For 11 crystals that contain arsenic, the transverse speed of sound and estimated Vickers hardness given below were calculated with PET-MAD-S 1.6+D3(BJ) in UPET. The mean atomic mass is not a calculated result but follows directly from the chemical formula. The calculations leave open whether each of these crystals can be made, and several exist only as theoretical structures.

| crystal | transverse speed of sound (km/s) | mean atomic mass (u) | estimated Vickers hardness (GPa) |
|---|---|---|---|
| In4SbAs3 (Amm2) | 1.970 | 100.73 | 3.32 |
| InAs (wurtzite) | 2.158 | 94.87 | 3.96 |
| Ga2In2Sb2AsP (P1) | 2.344 | 89.81 | 4.55 |
| In6SbAsP4 (Cm) | 2.285 | 84.12 | 4.06 |
| Ga3In3Sb2As2P2 (Pmn2_1) | 2.407 | 84.08 | 4.67 |
| GaInAs2 (R3m) | 2.391 | 83.60 | 4.74 |
| GaAs (wurtzite) | 2.764 | 72.32 | 6.17 |
| Ga5SbAs2P2 (R3m) | 2.838 | 68.22 | 6.12 |
| Al3In3As2P4 (Cm) | 2.946 | 58.26 | 5.40 |
| AlAs (wurtzite) | 3.266 | 50.95 | 6.03 |
| Al2B3As5 (Cm) | 4.019 | 46.10 | 11.09 |

The lowest estimated Vickers hardness, 3.32 GPa, belongs to In4SbAs3, and the highest, 11.09 GPa, to Al2B3As5. Crystals with a higher mean atomic mass tend to have a lower estimated Vickers hardness. Compared with Al3In3As2P4, GaAs has a higher mean atomic mass (72.32 u against 58.26 u) but a higher estimated Vickers hardness (6.17 GPa against 5.40 GPa), contrary to the trend. The estimated Vickers hardness shows no steady trend down the group in AlAs 6.03 GPa, GaAs 6.17 GPa, InAs 3.96 GPa.